The following table summarises calculated maximum shift of a host atom and outward shift of the neighbours for 16 point defects in crystals that contain hafnium, obtained with MACE-MPA-0 in MACE 0.3.16.

```
crystal    crystal structure                                                                 defect  max. shift of a host atom (Å)  mean outward shift of neighbours (Å)
HfSnSe2S2                  –                                    Hf vacancy, sheet, cell of 35 atoms                            0.7                                -0.281
Hf3WO8                  Amm2                              O vacancy (site 4 of 6), cell of 23 atoms                            0.3                                -0.087
Zr2HfSiO8                I-4                      Si-on-Zr antisite (8-fold site), cell of 24 atoms                            1.0                                -0.080
HfTaC2                  R-3m                                    Ta-on-Hf antisite, cell of 28 atoms                            0.0                                -0.031
Li2HfF6                P-31m                                    Hf-on-Li antisite, cell of 27 atoms                            0.7                                -0.021
Hf6Al2CN                C2/m              Al-on-Hf antisite (next to 1 C and 1 N), cell of 30 atoms                            0.2                                -0.017
HfAl                  P4/mmm                                           Al vacancy, cell of 31 atoms                            0.1                                 0.005
ZrHfAs4               Pmn2_1             As vacancy (next to 2 As, 2 Hf and 3 Zr), cell of 23 atoms                            0.1                                 0.016
ZrHfC2                  R-3m                                    Zr-on-Hf antisite, cell of 28 atoms                            0.0                                 0.018
HfAu2                 I4/mmm                                    Au-on-Hf antisite, cell of 27 atoms                            0.1                                 0.028
ZrHf3O8                I-42m                      Zr-on-Hf antisite (site 2 of 2), cell of 24 atoms                            0.0                                 0.030
ZrHfN2F2               P-4m2                                            F vacancy, cell of 23 atoms                            0.1                                 0.038
HfGeO4                  Cmmm  Hf vacancy, −0.8% biaxial strain in the (010) plane, cell of 23 atoms                            0.2                                 0.049
Hf2N2O                  C2/m                     Hf vacancy (next to 4 N and 3 O), cell of 29 atoms                            1.1                                 0.059
HfTiCN                P4/mmm                                           Ti vacancy, cell of 31 atoms                            0.1                                 0.096
Hf2TiVO8                  Pm                              O vacancy (site 1 of 8), cell of 23 atoms                            0.5                                 0.188
```

Neither a rising nor a falling tendency of the maximum shift of a host atom with the outward shift of the neighbours can be made out in these data. The outward shift of the neighbours ranges from -0.281 Å for the Hf vacancy in HfSnSe2S2 to 0.188 Å for the O vacancy in Hf2TiVO8.